# Static permittivity and electronic permittivity computed for crystals of space group P-43m

What follows are calculated static permittivity and electronic permittivity for 9 crystals of space group P-43m. I did the calculations in VASP at the LDA level. The mean atomic mass is not something I calculated. It follows directly from the formula.

```
crystal    static relative permittivity  electronic relative permittivity  mean atomic mass (u)
InB3N4                             12.7                             5.549                 25.41
GaAl3N4                             8.6                             4.792                 25.84
Si3SnC4                            11.4                             7.826                 31.38
Na5Li3Te4                           8.2                             4.609                 53.85
SiSn3C4                            12.8                             8.935                 54.03
Zn4SeS3                             9.1                             6.435                 54.58
Zn4Se3S                             9.8                             7.126                 66.31
MgBe3Te4                            8.7                             7.054                 70.22
Mg3BeTe4                            8.3                             6.147                 74.04
```

The static permittivity ranges from 8.2 for Na5Li3Te4 up to 12.8 for SiSn3C4. There is a loose tendency for crystals with a higher static permittivity to have a higher electronic permittivity too. InB3N4 and MgBe3Te4 don't fit the trend. Although InB3N4 has the higher static permittivity (12.7 versus 8.7), its electronic permittivity is lower: 5.549 against 7.054.